# Data set of crystals of space group P4/mmm: band gaps

The band gaps listed here for 11 crystals of space group P4/mmm are calculated values. We obtained them with HSE06 in VASP 6.6.1. Before these calculations, all structures had been relaxed with PBEsol. No calculation went into the mean atomic mass. It is derived from the formula of each crystal.

```
crystal     band gap (eV)  mean atomic mass (u)
SrMgSe2              1.79                    67
Y2AsP                0.00                    71
RbScHf2O6            2.98                    58
Ba2MnFeO6            0.00                    48
HfTi3N4              0.00                    47
NaLaHf2O6            5.08                    61
SrZrAl2O6            3.10                    33
Cs2SrV4O12           4.16                    39
Sc2AlBN4             1.03                    23
RbHf2AlO6            3.97                    57
K2PdCl4              3.23                    47
```

Averaging the band gap over the 6 crystals that contain oxygen gives 3.21 eV. The same average over the other crystals gives 1.21 eV. Sorting by band gap does not put the crystals in any recognisable order of mean atomic mass.